# Calculated density of states near the Fermi level, work function, surface energy and mean nearest-neighbour distance for a set of films that contain silicon

The table below collects the density of states near the Fermi level, work function, surface energy and mean nearest-neighbour distance of 14 films that contain silicon, all of which were calculated at the LDA level with SIESTA 5.4.2.

| crystal | crystal structure | film | DOS within 0.2 eV of the Fermi level (states/eV per atom) | work function (eV) | surface energy (J/m²) | mean nearest-neighbour distance (Å) |
|---|---|---|---|---|---|---|
| SiC(10-10) | NiAs type | 5.0 Å | 0.2 | 6.0 | 3.3 | 1.97 |
| CoNiSi2(010) | Pmn2_1 | 5.2 Å | 1.0 | 5.0 | 3.2 | 2.25 |
| ZrNiSi2(010) | Pmn2_1 | 11.4 Å | 0.5 | 3.2 | 2.6 | 2.41 |
| NiSi(001) | Pnma | 11.3 Å | 0.4 | 4.5 | 2.5 | 2.25 |
| ZrTiSi2(100) | Pmn2_1 | 9.2 Å | 0.5 | 3.7 | 2.3 | 2.48 |
| TiSi2(001) | Fddd | 4.3 Å | 0.8 | 4.0 | 2.3 | 2.47 |
| TiSiGe(100) | Fdd2 | 6.1 Å | 0.8 | 4.1 | 2.2 | 2.50 |
| NiPtSi2(100) | Pmn2_1 | 5.2 Å | 0.4 | 4.8 | 2.1 | 2.28 |
| PdSi(001) | Pnma | 12.2 Å | 0.4 | 4.7 | 2.1 | 2.41 |
| FeSi2(110) | fluorite | 5.7 Å | 0.7 | 4.9 | 2.0 | 2.27 |
| NiPtSiGe(110) | Pmc2_1 | 9.1 Å | 0.4 | 4.9 | 1.6 | 2.32 |
| NiPdSi2(100) | P2_1 | 4.5 Å | 0.4 | 5.0 | 1.2 | 2.36 |
| CaSiGe(11-20) | R3m | 5.8 Å | 0.7 | 3.6 | 1.1 | 2.60 |
| Si3C(11-20) | P3m1 | 11.8 Å | 0.2 | 4.7 | 0.8 | 2.00 |

ZrNiSi2(010) has the smallest work function in the table, 3.2 eV, whereas that of SiC(10-10), 6.0 eV, is the largest. On the whole, the work function and the mean nearest-neighbour distance move in opposite directions: where the work function is larger, the mean nearest-neighbour distance is usually smaller. One departure from the trend concerns NiPdSi2(100) and Si3C(11-20). Although the work function of NiPdSi2(100) is larger, at 5.0 eV compared with 4.7 eV, its mean nearest-neighbour distance is larger, 2.36 Å against 2.00 Å. A mean work function of 3.9 eV is found for the 3 crystals that contain titanium, whereas the others reach an average of 4.7 eV.